Each row of the table is one of 7 crystals that contain indium, and the columns give the product of resistivity and mean free path and density of states near the Fermi level. These numbers were not measured but calculated, with r2SCAN in the unnamed code.

| crystal | resistivity × mean free path (×10⁻¹⁶ Ω m²) | DOS within 0.2 eV of the Fermi level (states/eV per atom) |
|---|---|---|
| InPd5 (P-62m) | 10.79 | 0.69 |
| Ba3InO (Pm-3m) | 16.64 | 0.94 |
| InCu5 (P-62m) | 8.54 | 0.29 |
| Sr3InO (Pm-3m) | 21.86 | 0.83 |
| InAg5 (P-62m) | 11.15 | 0.26 |
| InAu2 (I4/mmm) | 9.30 | 0.31 |
| Ca3InO (Pm-3m) | 15.64 | 0.63 |

- Of all the crystals in the table, Ba3InO has the highest density of states near the Fermi level, at 0.94 states/eV per atom, and InAg5 has the lowest density of states near the Fermi level, at 0.26 states/eV per atom.
- In this table, a higher density of states near the Fermi level mostly comes with a larger product of resistivity and mean free path. We should read this as a tendency, since not every pair of crystals follows it.
- InAu2 does not follow this pattern. Its density of states near the Fermi level of 0.31 states/eV per atom is higher than the 0.26 states/eV per atom of InAg5, yet its product of resistivity and mean free path, 9.30 ×10⁻¹⁶ Ω m², is smaller than that of InAg5 (11.15 ×10⁻¹⁶ Ω m²).